Bulk modulus, shear modulus and mean nearest-neighbour distance of crystals that contain bismuth

For 9 crystals that contain bismuth I calculated the bulk modulus, shear modulus and mean nearest-neighbour distance with PET-MAD-S 1.6, using UPET 0.3.1. The results are in the table below.

| crystal | structure | bulk modulus (GPa) | shear modulus (GPa) | mean nearest-neighbour distance (Å) |
|---|---|---|---|---|
| Ga2In2Bi3P | Pmm2 | 42 | 22 | 2.6316 |
| La2Pd2Bi | P4/mbm | 63 | 25 | 2.9315 |
| CuAg5Bi2 | Pm | 72 | 12 | 2.8443 |
| Ga6In2BiAs6P | Imm2 | 59 | 34 | 2.4788 |
| Cs3KAg2BiSb | Pm | 15 | 7 | 3.2656 |
| NbBi | I4_1md | 121 | 63 | 2.8725 |
| Bi4Se3SI4 | Pm | 13 | 6 | 2.8670 |
| InIrBi | half-Heusler | 100 | 33 | 2.8243 |
| Au3PtSn2Bi2 | P3m1 | 82 | 15 | 2.8085 |

Sorting by bulk modulus puts the crystals roughly, but not exactly, in order of rising shear modulus. One exception is Au3PtSn2Bi2: its bulk modulus is higher than that of Ga6In2BiAs6P (82 GPa against 59 GPa), yet its shear modulus is lower (15 GPa against 34 GPa). The highest bulk modulus in the table belongs to NbBi (121 GPa), the lowest to Bi4Se3SI4 (13 GPa).